Crystals of two elements: mean nearest-neighbour distance, Fermi velocity and formation energy

9 crystals of two elements listed. Their mean nearest-neighbour distance, Fermi velocity and formation energy were calculated with r2SCAN, run in VASP.

| crystal | mean nearest-neighbour distance (Å) | mean Fermi velocity (×10⁵ m/s) | formation energy (eV/atom) |
|---|---|---|---|
| In2Ge (antifluorite) | 2.957 | 8.95 | 0.117 |
| Mg3Ni (Cu3Au type) | 2.904 | 7.69 | 0.037 |
| Ta2Ag (Fmmm) | 2.806 | 4.66 | 0.149 |
| PdSe (rock salt) | 2.627 | 9.52 | −0.257 |
| ThN (rock salt) | 2.585 | 7.38 | −1.789 |
| WAs (wurtzite) | 2.514 | 3.71 | 0.504 |
| BAs (rock salt) | 2.300 | 13.02 | 0.925 |
| BP (rock salt) | 2.158 | 11.70 | 0.728 |
| ScH2 (fluorite) | 2.066 | 5.92 | −0.753 |

For mean nearest-neighbour distance, In2Ge is at the top with 2.957 Å and ScH2 at the bottom with 2.066 Å. Formation energy and mean nearest-neighbour distance do not follow each other here in any clear way.